Distance to the site's neighbours and maximum gap near the Fermi level for a set of cadmium-doped crystals

Below are distance to the site's neighbours and maximum gap near the Fermi level for 8 cadmium-doped crystals, as obtained from calculations with r2SCAN in VASP.

```
crystal  crystal structure                      defect  mean distance to neighbours (Å)  max. gap near the Fermi level (eV)
GaInN2                 R3m  Cd-doped, cell of 28 atoms                             2.20                                0.49
InAlSb2                R3m  Cd-doped, cell of 28 atoms                             2.81                                0.78
Sc3AlN4               R-3m  Cd-doped, cell of 32 atoms                             2.29                                0.79
Al2BP3                P3m1  Cd-doped, cell of 24 atoms                             2.47                                0.84
AlCuTeS         I2_12_12_1  Cd-doped, cell of 32 atoms                             2.65                                1.07
AlGaAsP                R3m  Cd-doped, cell of 28 atoms                             2.57                                1.45
Na2TaO3               C2/m  Cd-doped, cell of 36 atoms                             2.43                                2.68
NaHF2                 R-3m  Cd-doped, cell of 32 atoms                             2.51                                4.94
```

Of all entries, Cd-doped InAlSb2 shows the largest distance to the site's neighbours (2.81 Å) and Cd-doped GaInN2 the smallest (2.20 Å). In this table, maximum gap near the Fermi level and distance to the site's neighbours appear unrelated. Mean distance to the site's neighbours: 2.56 Å for the 5 crystals that contain aluminium, 2.38 Å for the remaining ones.